Densities of states near the Fermi level of crystals that contain palladium

Quantum ESPRESSO was used with PBE to calculate densities of states near the Fermi level. The calculations cover 8 crystals that contain palladium. The table below gives the results. The chemical formula alone gives the mean atomic mass. It is listed for reference, not as a calculated result.

| crystal | DOS within 0.2 eV of the Fermi level (states/eV per atom) | mean atomic mass (u) |
|---|---|---|
| LiAg3Pd2H4 (Amm2) | 0.134 | 55 |
| CoNi2Pd (F-43m) | 1.362 | 71 |
| HgPd (P4/mmm) | 0.284 | 154 |
| La2Pd3IrPb4 (P4mm) | 0.681 | 162 |
| PdBi (R-3m) | 0.458 | 158 |
| In2NiPd (P2_1/m) | 0.466 | 99 |
| CoPdSi2 (P2_1/m) | 0.326 | 55 |
| Fe2Pd3 (I4/mmm) | 0.985 | 86 |

Knowing the density of states near the Fermi level of a crystal in this table says little about its mean atomic mass. For CoNi2Pd, the density of states near the Fermi level is 1.362 states/eV per atom. No other crystal in the table reaches this value. At the other end, LiAg3Pd2H4 has the lowest density of states near the Fermi level, 0.134 states/eV per atom. PdBi and In2NiPd stand close together in density of states near the Fermi level, at 0.458 states/eV per atom and 0.466 states/eV per atom. In mean atomic mass they are clearly apart, at 158 u and 99 u.